**Calculated surface energy and maximum atomic spin moment across films that contain iron**

Listed below are 9 films that contain iron, each with its surface energy and maximum atomic spin moment as calculated with PBE in Quantum ESPRESSO 7.5.

\begin{tabular}{lrrrr}
\hline
crystal & crystal structure & film & surface energy (J/m²) & max. spin moment of an atom (μB) \\
\hline
AlFeF5(100) & Immm & 7.2 Å & 0.542 & 3.31 \\
FeNiPt(100) & Imm2 & 6.7 Å & 2.072 & 3.12 \\
Fe3Co2Pd(100) & Cmmm & 4.0 Å & 1.897 & 3.06 \\
FeNi3(111) & Cu3Au type & 6.1 Å & 2.025 & 3.02 \\
FeRu2Si(110) & Heusler & 6.3 Å & 2.185 & 3.01 \\
Fe2NiRu(110) & P4/mmm & 4.2 Å & 2.019 & 3.00 \\
FeNi(110) & P4/nmm & 7.0 Å & 2.300 & 2.95 \\
Fe2Ru(100) & Fmmm & 4.3 Å & 2.612 & 2.88 \\
Fe4Co(0001) & R-3m & 12.3 Å & 2.792 & 2.82 \\
\hline
\end{tabular}

Of the crystals listed, Fe4Co(0001) has the highest surface energy, 2.792 J/m², and AlFeF5(100) the lowest, 0.542 J/m². Broadly, the maximum atomic spin moment and the surface energy move in opposite directions, with some exceptions. One exception is FeNiPt(100): its maximum atomic spin moment is larger than that of Fe2NiRu(110) (3.12 μB against 3.00 μB), yet its surface energy, 2.072 J/m², is higher than that of Fe2NiRu(110), 2.019 J/m².